Tin-doped crystals that contain selenium, with calculated substitution energy and distance to the site's neighbours

Calculations with SevenNet-l3i5 in SevenNet gave the substitution energy and distance to the site's neighbours of 7 tin-doped crystals that contain selenium, which are collected in the table.

| crystal | crystal structure | defect | substitution energy (eV) | mean distance to neighbours (Å) |
|---|---|---|---|---|
| Mo2TeSe2S | – | Sn-doped, sheet, cell of 36 atoms | 0.919 | 2.8680 |
| GaCuHg2Se4 | I-4 | Sn-doped, cell of 40 atoms | 0.676 | 2.6171 |
| InTlSe2 | I4/mcm | Sn-doped, cell of 32 atoms | 0.532 | 2.6076 |
| GeSe2 | I-42d | Sn-doped, cell of 48 atoms | 0.472 | 2.9322 |
| Li2GePbSe4 | I-4 | Sn-doped, cell of 32 atoms | 0.433 | 2.9661 |
| Bi3SbTe3Se3 | – | Sn-doped, sheet, cell of 20 atoms | −0.028 | 3.0581 |
| GeBiSbSe4 | – | Sn-doped, sheet, cell of 28 atoms | −0.439 | 3.0093 |

A higher substitution energy mostly goes together with a smaller distance to the site's neighbours in this table. Compared with Sn-doped InTlSe2, Sn-doped Mo2TeSe2S has a higher substitution energy, 0.919 eV against 0.532 eV. Its distance to the site's neighbours, however, is larger: 2.8680 Å against 2.6076 Å. Among these crystals the distance to the site's neighbours is largest for Sn-doped Bi3SbTe3Se3 (3.0581 Å) and smallest for Sn-doped InTlSe2 (2.6076 Å). Averaged over the 3 crystals that contain germanium, the distance to the site's neighbours is 2.9692 Å, against 2.7877 Å for the remaining crystals. All defects are taken as neutral. Their energies are given for exchange of atoms with the pure elements.